The table lists the formation energy and density of states near the Fermi level of 12 crystals of space group P4/mmm that contain oxygen. All values were calculated with PBE in GPAW.

```
crystal	formation energy (eV/atom)	DOS within 0.2 eV of the Fermi level (states/eV per atom)
LaYTi2O6	-3.0464	0.423
Sr2ZrNbO6	-3.0338	0.215
Ba2TiMoO6	-2.7202	0.272
Ba2HfReO6	-2.6241	0.269
Ba2VInO6	-2.2903	0.099
LaVSO2	-2.1555	0.558
BaAl2SnO6	-2.1523	0.237
Sr2MnCoO5	-2.0120	0.667
Ba2RuSnO6	-1.9227	0.309
RbLaRu2O6	-1.6551	0.696
SrCoCO2	-0.6166	0.655
BaCo2Bi2O	-0.2855	1.072
```

There is a tendency for density of states near the Fermi level and formation energy to move in the same direction. Crystals with a higher density of states near the Fermi level mostly show a higher formation energy. The trend does not hold for LaYTi2O6 and Ba2VInO6. LaYTi2O6 has a higher density of states near the Fermi level than Ba2VInO6 (0.423 states/eV per atom and 0.099 states/eV per atom). Its formation energy of -3.0464 eV/atom is still lower than the -2.2903 eV/atom of Ba2VInO6. The mean formation energy is -0.9714 eV/atom for the 3 crystals that contain cobalt. It is -2.4000 eV/atom for all other crystals listed. Of all crystals listed, BaCo2Bi2O has the highest formation energy (-0.2855 eV/atom). LaYTi2O6 has the lowest formation energy (-3.0464 eV/atom).